**On the effective electron mass, formation energy and volume per atom of crystals of space group Cc**

Here we turn to 13 crystals of space group Cc. Their effective electron mass, formation energy and volume per atom, as listed in the table, come from calculations with LDA performed in VASP 6.6.1. Unlike the other columns, the mean atomic mass requires no calculation, since it is fixed by the formula.

```
crystal,mean atomic mass (u),electron mass (mₑ),formation energy (eV/atom),volume per atom (Å³)
ZrSiN2O,33,2.323,-2.0969,15.1
HfWO5,63,1.206,-3.0334,11.8
ZrWO5,51,1.168,-2.9859,11.8
Li2GeS3,30,0.986,-0.9920,19.1
Li2TeO3,32,0.907,-1.8570,11.7
Li2SiGeO5,22,0.566,-2.5576,11.6
HfSiN2O,50,0.544,-2.1553,14.8
SiGeN2O,29,0.438,-1.4229,12.7
Ga2BP3,41,0.287,-0.3261,16.4
ZnCdSb3I,112,0.215,-0.1944,29.5
MgZn2S3,42,0.200,-1.0918,19.7
BeCd2Se3,78,0.116,-0.6063,23.0
GaIn2P3,65,0.069,-0.2741,22.9
```

No crystal in the table exceeds ZrSiN2O in effective electron mass (2.323 mₑ), and none falls below GaIn2P3 (0.069 mₑ). A higher formation energy generally goes along with a smaller effective electron mass in this table. A comparison of Li2GeS3 with HfSiN2O runs the other way. With −0.9920 eV/atom against −2.1553 eV/atom, the formation energy of Li2GeS3 is higher, while its effective electron mass, 0.986 mₑ against 0.544 mₑ, is larger. Another departure concerns ZrSiN2O, whose formation energy of −2.0969 eV/atom is higher than the −2.9859 eV/atom of ZrWO5. Even so, the effective electron mass of ZrSiN2O (2.323 mₑ) is larger than that of ZrWO5 (1.168 mₑ). Of the crystals listed, 7 contain oxygen. Their mean effective electron mass is 1.022 mₑ, against 0.312 mₑ for the remainder.